### Mean nearest-neighbour distance, bulk modulus and Debye temperature for a set of crystals of three elements

Set out below are the mean nearest-neighbour distance, bulk modulus and Debye temperature of 9 crystals of three elements. Every value was calculated with VASP, using BLYP.

| crystal | structure | mean nearest-neighbour distance (Å) | bulk modulus (GPa) | elastic Debye temperature (K) |
|---|---|---|---|---|
| LiZnAs | half-Heusler | 2.636 | 46.3 | 350.20 |
| LiZnP | half-Heusler | 2.536 | 54.7 | 462.57 |
| TiNbAl2 | P4/mmm | 2.870 | 116.9 | 444.08 |
| BaZrO3 | cubic perovskite | 2.317 | 141.3 | 509.34 |
| BaTiO3 | cubic perovskite | 2.208 | 153.1 | 574.96 |
| BaTaO3 | cubic perovskite | 2.263 | 166.0 | 438.75 |
| HfGeO4 | Cmmm | 1.984 | 195.4 | 552.45 |
| V2FeMo | Heusler | 2.603 | 206.7 | 475.17 |
| V2FeW | Heusler | 2.613 | 214.9 | 416.55 |

The extremes of Debye temperature are found in BaTiO3 (574.96 K) and LiZnAs (350.20 K). Taken as a whole, the table shows the mean nearest-neighbour distance decreasing as the Debye temperature increases, albeit not in every case.

Compare V2FeMo with BaTaO3. With 475.17 K against 438.75 K, V2FeMo has a higher Debye temperature, yet its mean nearest-neighbour distance of 2.603 Å is larger than the 2.263 Å of BaTaO3. A similar departure is seen for TiNbAl2 relative to V2FeW: with a Debye temperature of 444.08 K against 416.55 K, TiNbAl2 has the higher value, and yet its mean nearest-neighbour distance is larger, 2.870 Å compared with 2.613 Å for V2FeW.